The following table gathers the volume per atom, Drude plasma energy and c-axis product of resistivity and mean free path of 7 crystals of three elements. All values come from calculations with r2SCAN, carried out in the unnamed plane-wave code.

| crystal | volume per atom (Å³) | Drude plasma energy (eV) | c-axis product of resistivity and mean free path (×10⁻¹⁶ Ω m²) |
|---|---|---|---|
| NbAlN2 (P3m1) | 12.0 | 3.2 | 14.1 |
| Hf2TiC3 (I4/mmm) | 11.8 | 3.3 | 26.9 |
| TaCuIr2 (P4/mmm) | 14.3 | 3.6 | 29.0 |
| Zr2CN (R3m) | 15.8 | 3.9 | 15.4 |
| ZrHfC2 (P-6m2) | 12.7 | 4.0 | 16.6 |
| TiNbAl2 (I4/mmm) | 16.3 | 4.7 | 11.0 |
| CaPd2P2 (I4/mmm) | 16.7 | 5.1 | 9.6 |

The Drude plasma energy ranges from 3.2 eV for NbAlN2 up to 5.1 eV for CaPd2P2. The table suggests that the Drude plasma energy generally follows the volume per atom: crystals whose volume per atom is larger mostly have a Drude plasma energy that is higher too. Looking closely, NbAlN2 and Hf2TiC3 do not fit the pattern. The volume per atom is 12.0 Å³ for NbAlN2 and 11.8 Å³ for Hf2TiC3, while the Drude plasma energy is 3.2 eV for NbAlN2 and 3.3 eV for Hf2TiC3, so the Drude plasma energy of NbAlN2 is lower.